Calculated density of states near the Fermi level, surface energy and band gap for films that contain indium

Below are density of states near the Fermi level, surface energy and band gap for 9 films that contain indium. They come from calculations with r2SCAN, carried out in VASP.

| crystal | crystal structure | film | DOS within 0.2 eV of the Fermi level (states/eV per atom) | surface energy (J/m²) | band gap (eV) |
|---|---|---|---|---|---|
| InAuO2(10-10) | R-3m | 5.7 Å | 0.624 | 1.440 | 0.00 |
| Sc6In2O(111) | Fm-3m | 20.5 Å | 1.173 | 1.292 | 0.00 |
| Lu2InPd2(100) | P4/mbm | 11.4 Å | 0.538 | 1.406 | 0.00 |
| Hf2In5(100) | P4/mbm | 5.1 Å | 0.663 | 1.048 | 0.00 |
| LaInO(100) | P4/nmm | 10.1 Å | 0.212 | 0.628 | 0.00 |
| InPd2(100) | Pnma | 11.3 Å | 0.388 | 1.258 | 0.00 |
| InNi(110) | CsCl type | 8.8 Å | 0.572 | 0.999 | 0.00 |
| V2In(110) | I4/mmm | 8.9 Å | 0.972 | 1.950 | 0.00 |
| InAgSn(11-20) | P3m1 | 6.9 Å | 0.305 | 0.407 | 0.00 |

V2In(110) has the highest surface energy here, at 1.950 J/m², and InAgSn(11-20) the lowest, at 0.407 J/m². Crystals with a higher density of states near the Fermi level tend to have a higher surface energy as well, though not in every case. For Hf2In5(100) and Lu2InPd2(100) the order is different: Hf2In5(100) has the higher density of states near the Fermi level (0.663 states/eV per atom versus 0.538 states/eV per atom), while its surface energy (1.048 J/m²) is lower than that of Lu2InPd2(100) (1.406 J/m²).